Calculated mean nearest-neighbour distance and minimum direct gap of crystals of three elements

To get a feel for how such data can be read, we start from a table of 15 crystals of three elements. Their mean nearest-neighbour distance and minimum direct gap were calculated with PBE+D3(BJ)-ATM in the unnamed code.

```json
[
  {"crystal": "NaLiSe2 (P3m1)", "mean nearest-neighbour distance (Å)": 2.6467, "minimum direct gap (eV)": 0.337},
  {"crystal": "ZrPtS4 (P2/m)", "mean nearest-neighbour distance (Å)": 2.4526, "minimum direct gap (eV)": 0.839},
  {"crystal": "W2Te3Se (P3m1)", "mean nearest-neighbour distance (Å)": 2.6663, "minimum direct gap (eV)": 0.939},
  {"crystal": "NaLiS2 (P3m1)", "mean nearest-neighbour distance (Å)": 2.4386, "minimum direct gap (eV)": 1.157},
  {"crystal": "TiSiO4 (P2_1/c)", "mean nearest-neighbour distance (Å)": 1.8050, "minimum direct gap (eV)": 1.513},
  {"crystal": "NaLiO2 (P3m1)", "mean nearest-neighbour distance (Å)": 1.8970, "minimum direct gap (eV)": 1.930},
  {"crystal": "MgZnO2 (P-4m2)", "mean nearest-neighbour distance (Å)": 1.9772, "minimum direct gap (eV)": 1.967},
  {"crystal": "SiGeO4 (P2_1/c)", "mean nearest-neighbour distance (Å)": 1.8209, "minimum direct gap (eV)": 2.066},
  {"crystal": "LiScS2 (R-3m)", "mean nearest-neighbour distance (Å)": 2.5702, "minimum direct gap (eV)": 2.418},
  {"crystal": "NaNbO3 (cubic perovskite)", "mean nearest-neighbour distance (Å)": 2.1434, "minimum direct gap (eV)": 2.438},
  {"crystal": "ZrSnO3 (R3m)", "mean nearest-neighbour distance (Å)": 2.0704, "minimum direct gap (eV)": 2.774},
  {"crystal": "NaNbO3 (R3c)", "mean nearest-neighbour distance (Å)": 1.9927, "minimum direct gap (eV)": 2.878},
  {"crystal": "GaPO4 (I-4)", "mean nearest-neighbour distance (Å)": 1.5981, "minimum direct gap (eV)": 5.016},
  {"crystal": "AlPO4 (I-4)", "mean nearest-neighbour distance (Å)": 1.5765, "minimum direct gap (eV)": 5.848},
  {"crystal": "BPO4 (I-4)", "mean nearest-neighbour distance (Å)": 1.4831, "minimum direct gap (eV)": 7.610}
]
```

Reading down the column, we find that the minimum direct gap is largest for BPO4, at 7.610 eV, and smallest for NaLiSe2, at 0.337 eV. In most cases, the crystal with the larger minimum direct gap of a pair is also the one whose mean nearest-neighbour distance is smaller, so one property tends to fall as the other rises.

We should not expect the rule to hold for every pair. For NaNbO3 (cubic perovskite) and TiSiO4, the minimum direct gap values are 2.438 eV and 1.513 eV, so NaNbO3 (cubic perovskite) has the larger one, but the mean nearest-neighbour distance values are 2.1434 Å and 1.8050 Å, and the mean nearest-neighbour distance of NaNbO3 (cubic perovskite) is larger. Averaged over the 3 crystals that contain phosphorus, the minimum direct gap is 6.158 eV. For all the other crystals, the average is 1.771 eV. The series NaLiO2 1.930 eV, NaLiS2 1.157 eV, NaLiSe2 0.337 eV, in which a single element moves down its group, shows a minimum direct gap that decreases step by step.